**Work function, surface energy and mean nearest-neighbour distance of films with (11-20) faces**

Below are the work function, surface energy and mean nearest-neighbour distance of 9 films with (11-20) faces. They come from PBEsol calculations in Quantum ESPRESSO.

| crystal | crystal structure | film | work function (eV) | surface energy (J/m²) | mean nearest-neighbour distance (Å) |
|---|---|---|---|---|---|
| S(11-20) | Pm-3m | 12.5 Å | 5.178 | 0.330 | 2.456 |
| Pb5Se2S3(11-20) | R-3m | 6.3 Å | 4.266 | 0.611 | 2.778 |
| NiAs(11-20) | NiAs type | 3.6 Å | 4.627 | 0.811 | 2.307 |
| LiCoO2(11-20) | P6_3mc | 4.2 Å | 4.558 | 2.203 | 1.826 |
| Ni2Pd(11-20) | CdI2 type | 5.2 Å | 4.725 | 2.212 | 2.399 |
| Ti(11-20) | P6/mmm | 11.3 Å | 4.501 | 2.261 | 2.631 |
| TiW2(11-20) | CdI2 type | 4.4 Å | 4.628 | 2.955 | 2.545 |
| Ti2CO(11-20) | R-3m | 4.5 Å | 3.449 | 2.965 | 2.067 |
| IrRu(11-20) | WC type | 9.5 Å | 4.838 | 3.742 | 2.584 |

We find no clear link between mean nearest-neighbour distance and work function in these crystals. Pb5Se2S3(11-20) has the largest mean nearest-neighbour distance, 2.778 Å. LiCoO2(11-20) has the smallest mean nearest-neighbour distance, 1.826 Å.